With PBEsol in GPAW, the surface energy and band gap were calculated for 13 films that contain oxygen. The table collects the results.

| crystal | crystal structure | film | surface energy (J/m²) | band gap (eV) |
|---|---|---|---|---|
| MgSn2O5(001) | Cmcm | 5.1 Å | 1.93 | 0.22 |
| GeSnO4(010) | P2_1/c | 7.4 Å | 1.55 | 1.07 |
| NaSc2AgO4(010) | C2/m | 4.8 Å | 1.43 | 1.59 |
| NiWO4(001) | P2/c | 4.9 Å | 1.15 | 0.49 |
| Ti3O5(001) | Cmcm | 9.9 Å | 1.12 | 0.00 |
| CuScO2(11-20) | P6_3/mmc | 6.4 Å | 1.06 | 2.24 |
| KY2AgO4(010) | C2/m | 8.6 Å | 1.05 | 2.49 |
| NbO2(001) | C2/m | 6.3 Å | 1.05 | 0.00 |
| ZnO(100) | P4_2/mnm | 8.3 Å | 0.68 | 1.10 |
| AlPO4(100) | I-4 | 5.1 Å | 0.61 | 5.42 |
| SnSiO4(100) | P-42_1m | 4.5 Å | 0.61 | 2.63 |
| CaSO4(001) | Cmcm | 14.0 Å | 0.36 | 5.60 |
| CsCNO(100) | Pnma | 11.7 Å | 0.10 | 4.40 |

A close match in surface energy does not mean a close match in band gap. CuScO2(11-20) has 1.06 J/m² and NbO2(001) 1.05 J/m², yet the band gap is 2.24 eV for the one and 0.00 eV for the other. As a tendency, band gap drops as surface energy grows. Entries with a higher surface energy generally show a smaller band gap. Not every pair follows this. NaSc2AgO4(010) has a higher surface energy than NbO2(001), 1.43 J/m² against 1.05 J/m², yet its band gap is larger: 1.59 eV against 0.00 eV.